Calculated minimum direct gap and electron affinity for films with (11-20) faces that contain nitrogen

All values in the table are calculated results: the minimum direct gap and electron affinity of 10 films with (11-20) faces that contain nitrogen, obtained with LDA in VASP. We did not relax the structures in this step. They had already been relaxed with PBEsol.

| crystal | crystal structure | film | minimum direct gap (eV) | electron affinity (eV) |
|---|---|---|---|---|
| ScAl2InN4(11-20) | P3m1 | 5.0 Å | 1.216 | 3.88 |
| GaInAsN(11-20) | P3m1 | 7.5 Å | 0.544 | 4.77 |
| MgSiN2(11-20) | P3m1 | 10.8 Å | 1.667 | 3.18 |
| AlGaPN(11-20) | P3m1 | 5.3 Å | 1.177 | 4.68 |
| Li4NCl(11-20) | R-3m | 7.2 Å | 1.447 | 2.29 |
| ScGaN2(11-20) | P3m1 | 6.7 Å | 2.026 | 2.79 |
| GaInN2(11-20) | P3m1 | 10.1 Å | 0.735 | 5.00 |
| ScAlN2(11-20) | P3m1 | 6.7 Å | 2.250 | 2.46 |
| ZnSnN2(11-20) | P3m1 | 6.8 Å | 0.202 | 5.36 |
| AlBN2(11-20) | P3m1 | 8.6 Å | 2.705 | 2.72 |

Looking at the electron affinity, the two ends are ZnSnN2(11-20) (5.36 eV) and Li4NCl(11-20) (2.29 eV). Most of the time, the crystals whose minimum direct gap is larger are the ones whose electron affinity is smaller. This does not hold for ScGaN2(11-20) and Li4NCl(11-20), though: the minimum direct gap of ScGaN2(11-20) is larger (2.026 eV compared with 1.447 eV), yet its electron affinity is larger than that of Li4NCl(11-20) (2.79 eV compared with 2.29 eV). On average, the electron affinity is 4.55 eV for the 3 crystals that contain indium and 3.35 eV for the rest.